**Calculated band gap and mean nearest-neighbour distance of crystals that contain sulfur**

Calculated band gap and mean nearest-neighbour distance are given for 6 crystals that contain sulfur. The calculations used RPBE and were run in ABINIT. The column of mean atomic mass is included for reference and is determined by composition alone.

| crystal | mean atomic mass (u) | band gap (eV) | mean nearest-neighbour distance (Å) |
|---|---|---|---|
| NiS (NiAs type) | 45.38 | 0.0 | 2.40 |
| LuAgSO (I-4m2) | 82.72 | 0.0 | 2.50 |
| Ni2SeS (P-6m2) | 57.10 | 0.0 | 2.46 |
| Zn3CdTe2S2 (P-4m2) | 78.48 | 0.8 | 2.56 |
| CdS (zinc blende) | 72.23 | 1.1 | 2.60 |
| Mg2SeS (P3m1) | 39.91 | 2.8 | 2.52 |

Crystals with a larger band gap tend to have a larger mean nearest-neighbour distance as well, though not in every case. Mg2SeS and Zn3CdTe2S2 do not follow this tendency. Mg2SeS has the larger band gap (2.8 eV against 0.8 eV), but its mean nearest-neighbour distance (2.52 Å) is smaller than that of Zn3CdTe2S2 (2.56 Å).